## Notes on density and volume per atom of crystals of space group F-43m

This table holds the density and volume per atom of 10 crystals of space group F-43m, calculated with PBE in VASP. The mean atomic mass needs no calculation beyond the formula itself.

| crystal | density (g/cm³) | volume per atom (Å³) | mean atomic mass (u) |
|---|---|---|---|
| GaSb5P | 4.5 | 37.00 | 101.36 |
| LaNb4O | 7.0 | 20.89 | 87.76 |
| Nb5O | 7.3 | 18.32 | 80.09 |
| ZrHfP4 | 6.8 | 15.98 | 65.60 |
| SiGe5 | 5.5 | 19.85 | 65.21 |
| Ge5F | 5.6 | 18.98 | 63.69 |
| Be2Se | 3.8 | 14.20 | 32.33 |
| AlInH4 | 2.2 | 18.00 | 24.31 |
| TiB2 | 4.1 | 9.35 | 23.16 |
| MoH5 | 5.8 | 4.83 | 16.83 |

As a rule in this table, a higher mean atomic mass goes together with a larger volume per atom. Nb5O and SiGe5 go against this. Nb5O has the higher mean atomic mass of the two, 80.09 u compared with 65.21 u, but its volume per atom, 18.32 Å³, is smaller than the 19.85 Å³ of SiGe5. With PBE the volumes usually come out slightly larger than measured, and the densities slightly too low as a result.